The table holds calculated band gap, effective electron mass and effective hole mass for 10 crystals that contain nitrogen. The method was vdW-DF-C09, and the program was SIESTA 5.4.2. The structures used here come from an earlier relaxation with PBEsol. The mean atomic mass needs no calculation of the crystal. The formula is enough.

| crystal | structure | band gap (eV) | electron mass (mₑ) | mean atomic mass (u) | hole mass (mₑ) |
|---|---|---|---|---|---|
| Si5GeN8 | Pm | 3.97 | 0.509 | 23 | 1.0 |
| Si2GeN4 | P2_1/m | 3.63 | 0.488 | 26 | 1.1 |
| ZrSi5N8 | Pm | 2.56 | 1.155 | 25 | 1.2 |
| B2PN | I-42d | 2.33 | 0.337 | 17 | 1.0 |
| Mg2SiSnN4 | I-4 | 2.27 | 0.259 | 31 | 1.1 |
| Ta2ZnCd3N6 | C2/m | 0.94 | 0.558 | 71 | 0.5 |
| ScAl3In2N6 | P3m1 | 0.87 | 0.227 | 37 | 0.6 |
| Y2ScInN4 | R3m | 0.78 | 0.361 | 49 | 0.4 |
| ZnGeN2 | R-3m | 0.76 | 0.408 | 42 | 0.6 |
| Y2Sc2AlGaN6 | C2 | 0.70 | 0.320 | 37 | 0.4 |

There is a trend. A larger band gap tends to go with a larger effective hole mass. The trend has exceptions. One is Si5GeN8. Its band gap is 3.97 eV, above the 2.56 eV of ZrSi5N8. But its effective hole mass, 1.0 mₑ, is smaller than the 1.2 mₑ of ZrSi5N8. On average, the band gap is 3.11 eV for the crystals that contain silicon, of which there are 4. It is 1.06 eV for the rest.